**Single layers, electron affinity and ionisation energy**

I calculated the electron affinity and ionisation energy of 8 single layers with LDA, using Quantum ESPRESSO 7.5, and collected the results in the table below. I took the crystal structures as relaxed with r2SCAN and did not relax them again.

```
crystal    electron affinity (eV)  ionisation energy (eV)
AlGaTe2                      3.92                   5.184
W2Te3S                       3.99                   5.037
NbS2Cl2                      4.25                   5.895
NbS2I2                       4.27                   5.721
NbS2Br2                      4.28                   5.853
GaIn3Te4                     4.41                   5.614
PtSnSe2S2                    5.01                   6.140
ZrSnS4                       6.56                   6.755
```

In this table ZrSnS4 reaches the highest ionisation energy, 6.755 eV, while W2Te3S has the lowest ionisation energy, 5.037 eV. As a rule, the electron affinity is larger where the ionisation energy is higher, though not in every case. Compare NbS2Cl2 with GaIn3Te4. With 5.895 eV against 5.614 eV, NbS2Cl2 has a higher ionisation energy, yet its electron affinity of 4.25 eV is smaller than the 4.41 eV of GaIn3Te4.